# Band gaps calculated for crystals that contain nitrogen

Using SIESTA 5.4.2, we computed the band gaps of 11 crystals that contain nitrogen at the RPBE level. The results are listed in the table. Prior to these calculations, the crystal structures were relaxed with r2SCAN. The mean atomic mass is included for reference and is fixed by the formula, independent of the calculations.

```
crystal   structure  band gap (eV)  mean atomic mass (u)
LaGeNO2        Pmma           0.00                    52
TaMo3N4       P-6m2           0.00                    66
NbMo3N4       P-6m2           0.00                    55
Ga2InN3      C222_1           1.02                    49
AlB2N3        I-4m2           3.33                    15
Zr3NbN4       P-6m2           0.00                    53
Si3N4          P31c           4.72                    20
HfNbCN          R3m           0.00                    74
Al2B4PN5       C222           2.17                    17
Ga2InN3        C222           0.96                    49
Sc4AlN5        Immm           0.26                    28
```

The mean band gap is 0.00 eV among the 3 crystals that contain niobium and 1.56 eV among the remaining ones. In general, the band gap decreases as the mean atomic mass increases, so that a higher mean atomic mass mostly goes with a smaller band gap. This trend is not without exceptions. Ga2InN3 (C222_1) has a higher mean atomic mass than Sc4AlN5 (49 u against 28 u), yet its band gap is larger (1.02 eV against 0.26 eV).